### Table of maximum shift of a host atom, outward shift of the neighbours and defect formation energy for point defects in crystals that contain tantalum

Using UPET 0.3.1 with PET-OMat-S, maximum shift of a host atom, outward shift of the neighbours and defect formation energy were computed for 16 point defects in crystals that contain tantalum, and these values make up the table below.

| crystal | crystal structure | defect | max. shift of a host atom (Å) | mean outward shift of neighbours (Å) | defect formation energy (eV) |
|---|---|---|---|---|---|
| Ti4TaNb2Al9 | Pmmm | Ta-on-Nb antisite (site 1 of 2), cell of 32 atoms | 0.014 | -0.004 | 0.2 |
| Ti3TaSi4 | Pmmm | Ti-on-Si antisite (site 1 of 2), cell of 32 atoms | 0.220 | -0.023 | 0.3 |
| TaNbCo6 | P4/mmm | Nb-on-Ta antisite, cell of 32 atoms | 0.001 | 0.001 | 0.4 |
| TaWN2 | Pmm2 | Ta vacancy, cell of 31 atoms | 0.113 | 0.063 | 0.7 |
| Ti2Ta2C3 | R3m | C vacancy (site 2 of 3), cell of 27 atoms | 0.075 | 0.056 | 1.7 |
| TaSi2 | P6_422 | Si vacancy, cell of 26 atoms | 0.140 | -0.014 | 1.8 |
| TaCo2 | R-3m | Ta vacancy, +1% biaxial strain in the (111) plane, cell of 23 atoms | 0.297 | -0.047 | 1.8 |
| TaNbN | P3m1 | Nb vacancy, cell of 26 atoms | 0.040 | 0.011 | 2.2 |
| Ti3Ta3Cu2Ru4 | P-3m1 | Ti vacancy (8-fold site), cell of 35 atoms | 0.109 | 0.013 | 2.3 |
| TaWMo5P7 | P3m1 | Mo vacancy (site 4 of 5), cell of 41 atoms | 0.087 | -0.083 | 2.4 |
| TaC | P6_3/mmc | Ta vacancy, cell of 31 atoms | 0.102 | 0.053 | 2.9 |
| TaNb2Ru9 | P4/mmm | Nb vacancy, cell of 23 atoms | 0.156 | -0.102 | 4.1 |
| Ta6SnPb | Pm-3 | Sn vacancy, cell of 31 atoms | 0.098 | -0.095 | 4.2 |
| TiTaNbC3 | P3m1 | Ti vacancy, cell of 23 atoms | 0.062 | 0.054 | 6.0 |
| TaMoC2 | P-6m2 | Mo vacancy, cell of 35 atoms | 0.181 | 0.172 | 6.4 |
| Na2TaNbO6 | R-3 | Na-on-Nb antisite, cell of 40 atoms | 0.363 | 0.147 | 12.4 |

Comparing defect formation energy with outward shift of the neighbours row by row, no consistent pattern appears. Among the crystals, 4 contain carbon. Their mean outward shift of the neighbours is 0.084 Å, while that of the others is -0.011 Å. At the top of the range stands the Mo vacancy in TaMoC2, with an outward shift of the neighbours of 0.172 Å. At the bottom stands the Nb vacancy in TaNb2Ru9, with -0.102 Å. We treat the defects as neutral and take their energies for exchange of atoms with the pure elements.